Each row is one of 11 point defects in crystals that contain antimony, with its change in volume per atom and distance to the site's neighbours as calculated with PBEsol in VASP.

```
crystal      crystal structure                                                              defect  change in volume (%)  mean distance to neighbours (Å)
Al2SbAs                  P-4m2                                           S-doped, cell of 32 atoms                -0.699                           2.4811
AuSbTe2                    R3m                                          Co-doped, cell of 28 atoms                -1.726                           2.5116
In5SbP4                  I-4m2                                                              10% Mg                -0.664                           2.5299
In2SbAs                   P3m1                                                            5.56% Zn                -1.572                           2.5506
GaIn7Sb8                 P-4m2                                                            6.25% Ge                -1.280                           2.5732
PdSb2                     Pa-3                                                            12.5% Ge                -2.322                           2.6107
Al7Sb2P5                   R3m                                          Pb-doped, cell of 42 atoms                 1.892                           2.7096
Al2In2Sb3P                Pmm2                                                              25% Sn                 1.184                           2.8472
Al3GaIn2Sb6                 Cm                                                            8.33% Te                 1.503                           2.8529
InAlSb2                    R3m  Pb-doped, −1% biaxial strain in the (0001) plane, cell of 28 atoms                 1.375                           2.9085
GeSb2Te4                  R-3m                     25% I, +1.5% biaxial strain in the (0001) plane                 3.700                           3.3438
```

If we look down the change in volume per atom column, GeSb2Te4 with 25% I has the largest change in volume per atom, 3.700 %, while PdSb2 with 12.5% Ge has the smallest change in volume per atom, -2.322 %. Most of the time, the crystal with the larger distance to the site's neighbours is also the one with the larger change in volume per atom.

Take PdSb2 with 12.5% Ge and S-doped Al2SbAs, though. The distance to the site's neighbours of PdSb2 with 12.5% Ge is larger, 2.6107 Å to 2.4811 Å, but its change in volume per atom, at -2.322 %, is smaller than the -0.699 % of S-doped Al2SbAs. Look also at GaIn7Sb8 with 6.25% Ge and In5SbP4 with 10% Mg. With 2.5732 Å against 2.5299 Å, GaIn7Sb8 with 6.25% Ge has the larger distance to the site's neighbours, but its change in volume per atom of -1.280 % is smaller than the -0.664 % of In5SbP4 with 10% Mg, so this pair breaks the tendency as well. Averaging the change in volume per atom over the 5 crystals that contain aluminium gives 1.051 %. Over the others it gives -0.644 %.